## Band gap and effective electron mass across a set of crystals that contain silicon

For 10 crystals that contain silicon, we collect here the band gap and effective electron mass as calculated with WC using GPAW. We used crystal structures relaxed earlier with PBE.

```
crystal	structure	band gap (eV)	electron mass (mₑ)
ZnAg2SiSe4	P1	0.380	0.1
ZrSi2GeO8	P2/m	1.386	0.7
TiSiO4	P-42_1m	1.558	2.1
SnSiO4	C222_1	2.941	0.6
MgZnSiGeO6	R3	3.316	0.3
Mg2SiGeO6	R3	4.343	0.4
Na2Si2O5	Ccc2	4.413	0.5
Si2GeO6	C2	4.553	0.5
SiO2	P4_2/mnm	5.032	0.4
SiO2	P3_121	5.695	0.5
```

Among these crystals, TiSiO4 has the largest effective electron mass at 2.1 mₑ, while ZnAg2SiSe4 has the smallest at 0.1 mₑ. For these crystals, the effective electron mass and the band gap appear to vary independently of each other.